## A look at density of states near the Fermi level and Fermi velocity in crystals that contain nickel

What follows are the calculated density of states near the Fermi level and Fermi velocity of 7 crystals that contain nickel. The method was r2SCAN, and the program was VASP. The geometries used here were relaxed in advance with PBE.

| crystal | structure | DOS within 0.2 eV of the Fermi level (states/eV per atom) | mean Fermi velocity (×10⁵ m/s) |
|---|---|---|---|
| InNiCu | P3m1 | 0.5 | 6.08 |
| Ni2CuSb | Heusler | 0.5 | 6.42 |
| GaNiCuPt | F-43m | 0.5 | 5.47 |
| AlNiCu | I-4m2 | 0.5 | 7.22 |
| NiSnAs2 | R3m | 0.6 | 5.27 |
| ScNbNi2 | Pm | 0.7 | 2.14 |
| NiPd | P-3m1 | 1.6 | 2.36 |

The density of states near the Fermi level and the Fermi velocity mostly pull in opposite directions. A higher density of states near the Fermi level usually comes with a lower Fermi velocity. The tendency does not hold for NiPd and ScNbNi2. Of the two, NiPd has the higher density of states near the Fermi level, at 1.6 states/eV per atom compared with 0.7 states/eV per atom. But its Fermi velocity of 2.36 ×10⁵ m/s is higher than the 2.14 ×10⁵ m/s of ScNbNi2.